The table lists the minimum direct gap, electron affinity and ionisation energy of 8 films with (11-20) faces, calculated with HSE06 in the unnamed code. Before these calculations, all structures had been relaxed with LDA.

| crystal | crystal structure | film | minimum direct gap (eV) | electron affinity (eV) | ionisation energy (eV) |
|---|---|---|---|---|---|
| Ga2SbAs(11-20) | – | 8 Å, As at the surface | 2.012 | 3.63 | 5.39 |
| ScInO3(11-20) | R-3 | 10.7 Å | 3.958 | 3.60 | 7.50 |
| Ga2SbP(11-20) | – | 8 Å, P at the surface | 2.089 | 3.68 | 5.61 |
| GaSb(11-20) | – | 8 Å, Sb at the surface | 1.833 | 3.65 | 5.10 |
| Si2Ge3Sn(11-20) | P3m1 | 8.0 Å, H-capped | 1.750 | 3.12 | 4.88 |
| Zn2AsBr(11-20) | R3m | 10.1 Å | 1.679 | 3.72 | 5.39 |
| In2S3(11-20) | R-3 | 9.7 Å | 2.186 | 5.03 | 7.22 |
| MgSnN2(11-20) | R3m | 10.1 Å | 1.192 | 4.32 | 5.51 |

Crystals with a higher ionisation energy mostly have a larger minimum direct gap as well. MgSnN2(11-20) and GaSb(11-20) run against this tendency: MgSnN2(11-20) has the higher ionisation energy (5.51 eV against 5.10 eV), yet its minimum direct gap is smaller, 1.192 eV against 1.833 eV.